The table below lists the distance to the site's neighbours and maximum gap near the Fermi level of 19 point defects in crystals that contain silicon, all calculated with r2SCAN in VASP.

| crystal | crystal structure | defect | mean distance to neighbours (Å) | max. gap near the Fermi level (eV) |
|---|---|---|---|---|
| TiSiC2 | P3m1 | P-doped, cell of 48 atoms | 2.301 | 0.7 |
| SiO2 | C2 | 6.25% N | 1.680 | 4.0 |
| SiC | P6_3mc | N-doped, cell of 32 atoms | 1.919 | 1.8 |
| SiGe5N8 | R-3m | B-doped, cell of 28 atoms | 1.733 | 2.7 |
| BaSi2 | Pnma | Pt-doped, cell of 24 atoms | 2.504 | 0.5 |
| SiSn | P-6m2 | 5.56% Pb | 2.713 | 0.2 |
| Si10GeSn | Cm | 3.33% P | 2.354 | 0.2 |
| Si6Ge | R3m | As-doped, cell of 42 atoms | 2.421 | 0.6 |
| SiGe3O8 | P2 | In-doped, cell of 24 atoms | 2.099 | 2.9 |
| Si3Sn | R3m | Al-doped, cell of 28 atoms | 2.428 | 0.2 |
| HfSiC2 | R3m | Sb-doped, +2.25% biaxial strain in the (0001) plane, cell of 28 atoms | 2.244 | 1.1 |
| Si4GeC5 | Imm2 | 12.5% B | 1.744 | 1.4 |
| Si3Ge | Pmma | P-doped, cell of 32 atoms | 2.343 | 0.4 |
| Os2Si3 | Pbcn | P-doped, cell of 40 atoms | 2.641 | 0.6 |
| Mg3ZnSi4N8 | P1 | 12.5% O | 1.720 | 2.8 |
| SiTe2 | – | Sn-doped, sheet, cell of 24 atoms | 2.767 | 1.5 |
| Al2SiO5 | P-1 | Zn-doped, cell of 32 atoms | 2.025 | 5.9 |
| AlAgSiO4 | I-4 | Sn-doped, cell of 35 atoms | 2.053 | 1.6 |
| Si3Ge5Sn2 | C2 | 6.67% C | 2.132 | 0.6 |

When we compare the distance to the site's neighbours with the maximum gap near the Fermi level, we see that a larger distance to the site's neighbours usually comes with a smaller maximum gap near the Fermi level. This does not hold for Sn-doped SiTe2 and P-doped Si3Ge, though: the distance to the site's neighbours of Sn-doped SiTe2 is larger (2.767 Å compared with 2.343 Å), yet its maximum gap near the Fermi level is larger than that of P-doped Si3Ge (1.5 eV compared with 0.4 eV). The same thing happens with In-doped SiGe3O8 and Si4GeC5 with 12.5% B. Even though In-doped SiGe3O8 has the larger distance to the site's neighbours, at 2.099 Å versus 1.744 Å, its maximum gap near the Fermi level is larger: 2.9 eV for In-doped SiGe3O8 and 1.4 eV for Si4GeC5 with 12.5% B. The distance to the site's neighbours is almost the same for In-doped SiGe3O8 (2.099 Å) and Si3Ge5Sn2 with 6.67% C (2.132 Å), while the maximum gap near the Fermi level differs clearly: 2.9 eV against 0.6 eV. We split the table into the 4 crystals that contain oxygen and the others. The mean distance to the site's neighbours is 1.964 Å for the first group and 2.264 Å for the second.